The table below lists the substitution energy, change in volume per atom, distance to the site's neighbours and density of states near the Fermi level of 11 point defects in crystals that contain silicon, calculated with PBEsol in the unnamed code.

```
crystal     crystal structure                      defect  substitution energy (eV)  change in volume (%)  mean distance to neighbours (Å)  DOS within 0.4 eV of the Fermi level (states/eV per atom)
Si5Ge4C                   R3m   V-doped, cell of 30 atoms                     2.614                 0.190                            2.390                                                       0.19
Si2GeSnC2                Imm2  Sb-doped, cell of 30 atoms                     2.444                 3.622                            2.116                                                       0.25
Pt2Si                  I4/mmm  Zn-doped, cell of 24 atoms                     1.541                 0.249                            2.688                                                       0.32
Nb5Si3               P6_3/mcm  Sb-doped, cell of 32 atoms                     1.458                 1.656                            2.866                                                       0.64
W2MoSi4Ge2                 Cm  Zn-doped, cell of 27 atoms                     1.090                 0.474                            2.647                                                       0.24
AlCo2Si2                P-3m1  Zn-doped, cell of 45 atoms                     0.943                 0.022                            2.378                                                       0.37
HfTi3Si4                   Pm  Ta-doped, cell of 32 atoms                     0.574                −0.871                            2.647                                                       0.38
NiPt5SiGe3               Amm2  As-doped, cell of 30 atoms                     0.553                 0.261                            2.552                                                       0.40
Ti2SiGe                  Pmmm  Ga-doped, cell of 32 atoms                     0.230                 0.264                            2.784                                                       0.63
SrPt2Si                P6_222  Ca-doped, cell of 36 atoms                    −0.050                −0.446                            3.480                                                       0.39
Si3Ge2SnC2               P3m1  Ga-doped, cell of 32 atoms                    −0.949                −2.125                            2.066                                                       0.13
```

Density of states near the Fermi level ranges from 0.13 states/eV per atom for Ga-doped Si3Ge2SnC2 up to 0.64 states/eV per atom for Sb-doped Nb5Si3. Crystals with a higher density of states near the Fermi level mostly have a larger distance to the site's neighbours as well, though not in every case. Compare Zn-doped AlCo2Si2 with Zn-doped W2MoSi4Ge2. The density of states near the Fermi level of Zn-doped AlCo2Si2 is higher (0.37 states/eV per atom against 0.24 states/eV per atom), yet its distance to the site's neighbours (2.378 Å) is smaller than that of Zn-doped W2MoSi4Ge2 (2.647 Å). Mean density of states near the Fermi level: 0.19 states/eV per atom for the 3 crystals that contain carbon, 0.42 states/eV per atom for all others.